Calculated volume per atom and elastic constant C33 of crystals that contain magnesium

In the table that follows, each of 14 crystals that contain magnesium is listed with its volume per atom and elastic constant C33, as calculated in SevenNet with SevenNet-0.

```
crystal        structure  volume per atom (Å³)  C33 (GPa)
Mg2ZrSiO6             R3                  10.4        193
MgTiO3               R-3                  10.5        247
Mg2ZnCuO4          P-6m2                  11.4        219
Mg2HfTiO6         P4/mmm                  12.4        343
MgScGaC2           P-4m2                  14.9        225
Mg2Au3             P-3m1                  20.5        111
Mg3As2             P-3m1                  21.7         80
MgRuBiP              R3m                  22.5         88
MgZn3Se4             R3m                  24.4         99
Mg2ZnCd3Se2S4       P3m1                  25.4         86
Mg3Sb2             P-3m1                  26.7         60
MgSe            wurtzite                  27.0         75
CsMgBr3             R-3m                  33.8         38
Ba4MgCdSn2          R-3m                  39.0         37
```

There is a general tendency for the elastic constant C33 to be lower in crystals whose volume per atom is larger, even if not every pair follows it. Mg2HfTiO6 and Mg2ZrSiO6 go against this tendency. Mg2HfTiO6 has the larger volume per atom (12.4 Å³ against 10.4 Å³), yet its elastic constant C33 is higher: 343 GPa against 193 GPa. If we split the table, the 4 crystals that contain oxygen come to a mean volume per atom of 11.2 Å³, and the remaining ones to 25.6 Å³.